I ran PBE calculations in Quantum ESPRESSO 7.5 for 11 crystals that contain aluminium. The table gives their density and volume per atom. Keep in mind that PBE usually overestimates volumes slightly. That makes the densities slightly too low.

\begin{tabular}{lrr}
\hline
crystal & density (g/cm³) & volume per atom (Å³) \\
\hline
ScAl3N4 (Cm) & 3.258 & 11.592 \\
Al7GaN8 (Pm) & 3.573 & 10.766 \\
La2Al8Ni (P4/mmm) & 4.174 & 19.976 \\
AlIn5P6 (P3m1) & 4.287 & 25.398 \\
Al6Cu2Rh (C2/m) & 4.364 & 16.570 \\
AlGa6Sb7 (R3m) & 5.139 & 29.949 \\
AlGaIn2N4 (Pmm2) & 6.085 & 13.043 \\
TaAlO4 (C2/m) & 6.261 & 12.020 \\
Al4CoCu2Rh (P4/mmm) & 6.374 & 12.924 \\
AlCuRu (half-Heusler) & 6.960 & 15.236 \\
ZnAlTlO4 (R3m) & 7.010 & 12.207 \\
\hline
\end{tabular}

ZnAlTlO4 has the highest density in the table, at 7.010 g/cm³. ScAl3N4 has the lowest, at 3.258 g/cm³. I see no clear relation between volume per atom and density in this table. Density follows from two numbers. One is the mean atomic mass, the other is the volume per atom. Their ratio, times 1.6605, is the density in g/cm³ when mass is in u and volume in Å³.